Crystals that contain arsenic: band gaps

This table collects calculated band gaps for 17 crystals that contain arsenic, obtained with HSE06 as implemented in the unnamed code. Geometries come from an earlier relaxation with PBE. From the formula alone follows the mean atomic mass, so this column is not a calculated result.

| crystal | mean atomic mass (u) | band gap (eV) |
|---|---|---|
| In2SbAs (R3m) | 106.6 | 0.00 |
| GaAuAsCl (I2_12_12_1) | 94.3 | 1.09 |
| LaMn2Ir2As12 (C2/m) | 90.1 | 0.00 |
| GaInSbAs3 (P3m1) | 88.5 | 0.00 |
| Ge3As4 (Fd-3m) | 73.9 | 0.00 |
| GaAgAsCl (I2_12_12_1) | 72.0 | 1.29 |
| Ga2InAs2N (P3m1) | 69.7 | 0.00 |
| AlGa5As6 (R3) | 68.8 | 1.14 |
| Ga2AsP (P-4m2) | 61.3 | 1.72 |
| Ga2AsP (R3m) | 61.3 | 1.59 |
| Al6As5P (P31m) | 47.3 | 2.44 |
| LiGaAsCl (I2_12_12_1) | 46.8 | 1.91 |
| Ca4As2O (I4/mmm) | 46.6 | 1.99 |
| Al2Ga3AsP4 (R3m) | 46.2 | 1.98 |
| Al2AsP (R3m) | 40.0 | 2.02 |
| Na2TaAsO6 (R-3) | 39.8 | 3.98 |
| Al2Ga3AsN4 (R3m) | 39.4 | 0.00 |

A close match in mean atomic mass does not mean a close match in band gap: Al2AsP and Al2Ga3AsN4 have 40.0 u and 39.4 u, but 2.02 eV and 0.00 eV. There is a tendency for the band gap to be smaller where the mean atomic mass is higher. One case against the tendency: Ga2AsP (P-4m2), with a higher mean atomic mass than Al2Ga3AsN4 (61.3 u against 39.4 u), has a band gap of 1.72 eV, which is larger than the 0.00 eV of Al2Ga3AsN4. Averaged over the 3 crystals that contain indium, the band gap is 0.00 eV, compared with 1.51 eV for the rest.

Whether every crystal listed here can actually be made is not something these calculations reveal, and some are known only on paper.